Crystals that contain nickel compared by Fermi velocity and density of states near the Fermi level

CP2K calculations with LDA give the Fermi velocity and density of states near the Fermi level of the 9 crystals that contain nickel listed here. All crystal structures had been relaxed with PBE prior to these calculations.

```
crystal                mean Fermi velocity (×10⁵ m/s)  DOS within 0.2 eV of the Fermi level (states/eV per atom)
AlNiCu (half-Heusler)                             6.9                                                       0.50
AlNi (R-3m)                                       6.3                                                       0.40
Al2CoNi (P4/mmm)                                  4.4                                                       0.52
MnNi2Ge (Heusler)                                 4.2                                                       0.64
Ni2SeS (P-6m2)                                    3.6                                                       0.66
CoNiB2 (Amm2)                                     3.2                                                       0.53
FeCo2Ni (Cmmm)                                    3.0                                                       0.93
ZnNiIN (R3m)                                      2.6                                                       0.54
AlCoNi (half-Heusler)                             1.7                                                       1.56
```

- Where the Fermi velocity is higher, the density of states near the Fermi level is usually lower.
- Counter to this, the density of states near the Fermi level of MnNi2Ge (0.64 states/eV per atom) is higher than that of CoNiB2 (0.53 states/eV per atom), although MnNi2Ge has the higher Fermi velocity (4.2 ×10⁵ m/s against 3.2 ×10⁵ m/s).
- Averaged over the 4 crystals that contain cobalt, the density of states near the Fermi level is 0.89 states/eV per atom. The remaining crystals average 0.55 states/eV per atom.